## Crystals that contain oxygen: minimum optical phonon frequency and mean nearest-neighbour distance

This section collects minimum optical phonon frequency and mean nearest-neighbour distance for 12 crystals that contain oxygen. The values are results of MACE-MPA-0 calculations carried out with MACE 0.3.16. Only the mean atomic mass is not a calculated quantity here. It is fixed by the formula.

\begin{tabular}{lrrrr}
\hline
crystal & structure & mean atomic mass (u) & min. optical phonon at Γ (cm⁻¹) & mean nearest-neighbour distance (Å) \\
\hline
Ba2NbPbO6 & Amm2 & 67 & 37.4 & 2.161 \\
Ge2CSO & Cc & 41 & 92.0 & 1.917 \\
Na2NbOsO6 & R-3 & 43 & 50.7 & 2.059 \\
VPb2BiO6 & P4/mmm & 77 & -147.9 & 2.157 \\
Hf2Ge2TeO & P4mm & 108 & -232.5 & 2.619 \\
Mg3GeO4 & Cmmm & 26 & -80.5 & 2.159 \\
MgZnSiSnO6 & R3 & 33 & 131.5 & 1.887 \\
LuNbO4 & P-4m2 & 55 & -157.7 & 2.108 \\
CsKNb2O6 & R3m & 45 & 129.7 & 2.093 \\
Zn2Cu3O5 & R-3m & 40 & -160.0 & 2.137 \\
HfTaO4 & P2\_1/c & 71 & 53.3 & 2.049 \\
TiCO4 & I4\_1/amd & 21 & 124.0 & 1.507 \\
\hline
\end{tabular}

The minimum optical phonon frequency ranges from -232.5 cm⁻¹ for Hf2Ge2TeO to 131.5 cm⁻¹ for MgZnSiSnO6. There is a general tendency for the minimum optical phonon frequency to be lower in crystals whose mean nearest-neighbour distance is larger. Not every pair follows the rule. For Ba2NbPbO6 the mean nearest-neighbour distance is 2.161 Å and for LuNbO4 it is 2.108 Å, yet the minimum optical phonon frequency of Ba2NbPbO6 (37.4 cm⁻¹) is higher than that of LuNbO4 (-157.7 cm⁻¹). Although Ba2NbPbO6 and Zn2Cu3O5 are very close in mean nearest-neighbour distance, at 2.161 Å and 2.137 Å, their values of the minimum optical phonon frequency, 37.4 cm⁻¹ and -160.0 cm⁻¹, are clearly apart. When reading the phonon table, treat each negative frequency as an imaginary one. A structure with an imaginary frequency is not stable in this form.